### How crystals with the cubic perovskite structure differ in effective hole mass and shear modulus

None of the values below were measured. The effective hole mass and shear modulus of these 18 crystals with the cubic perovskite structure were calculated with PBEsol in Quantum ESPRESSO.

```
crystal	hole mass (mₑ)	shear modulus (GPa)
LiPbBr3	0.12	6.6
TlPbBr3	0.12	6.7
CsPbI3	0.11	7.4
RbPbBr3	0.13	8.1
CsPbBr3	0.13	8.8
CsBaH3	0.67	9.9
CsPbCl3	0.18	10.1
CsSnCl3	0.06	10.5
RbCdBr3	0.47	12.4
CsCaH3	0.78	20.7
BaNaF3	1.99	32.4
SrHfS3	0.57	40.3
BaLiH3	0.30	42.9
ZrSnO3	0.38	77.3
TiSnO3	0.34	93.1
BaZrO3	1.20	99.1
PbTiO3	0.42	99.2
BaTiO3	1.13	116.4
```

Looking at shear modulus alone, BaTiO3 leads with 116.4 GPa, and LiPbBr3 trails with 6.6 GPa. As a rule, effective hole mass and shear modulus rise together in this table.

The tendency has exceptions, among them CsBaH3 and BaLiH3. Although the effective hole mass of CsBaH3 is larger, at 0.67 mₑ against 0.30 mₑ, its shear modulus is lower: 9.9 GPa against 42.9 GPa. In the series CsPbCl3 10.1 GPa, CsPbBr3 8.8 GPa, CsPbI3 7.4 GPa, only one element changes, moving down its group, and the shear modulus drops every time.